For 10 oxygen vacancies in crystals that contain oxygen, the table gives the defect formation energy and maximum shift of a host atom obtained from SevenNet-l3i5+D3(BJ) calculations in SevenNet 0.13.0.

| crystal | crystal structure | defect | defect formation energy (eV) | max. shift of a host atom (Å) |
|---|---|---|---|---|
| GeSn3O8 | P2/m | O vacancy (site 1 of 4), cell of 23 atoms | 4.363 | 0.11 |
| ZrO2 | P4_2/nmc | O vacancy, cell of 47 atoms | 0.727 | 0.13 |
| ScInO3 | P6_3/mmc | O vacancy (4-fold site), cell of 29 atoms | 4.925 | 0.21 |
| ZrHf2TiO8 | Pm | O vacancy (next to 1 Ti), cell of 23 atoms | 6.000 | 0.28 |
| CeSO | P3m1 | O vacancy (site 2 of 3), cell of 35 atoms | 5.093 | 0.34 |
| SiO2 | Cm | O vacancy (site 13 of 14), cell of 35 atoms | 5.536 | 0.34 |
| SnSiO4 | C222_1 | O vacancy (site 2 of 2), cell of 23 atoms | 3.776 | 0.47 |
| Al2CdSnO6 | P-3m1 | O vacancy (next to 3 Al), cell of 29 atoms | 5.954 | 0.50 |
| ScInAu2O4 | P-3m1 | O vacancy (next to 1 Au and 3 Sc), cell of 31 atoms | 3.833 | 0.67 |
| GaInCu2O4 | Pmma | O vacancy (next to 1 Cu, 2 Ga and 1 In), cell of 31 atoms | 3.774 | 0.94 |

The maximum shift of a host atom gives no clear indication of the defect formation energy here. Averaged over the 3 crystals that contain indium, the maximum shift of a host atom comes to 0.61 Å. For the others the mean is 0.31 Å. All defects are taken as neutral, with energies referred to atoms exchanged with the pure elements.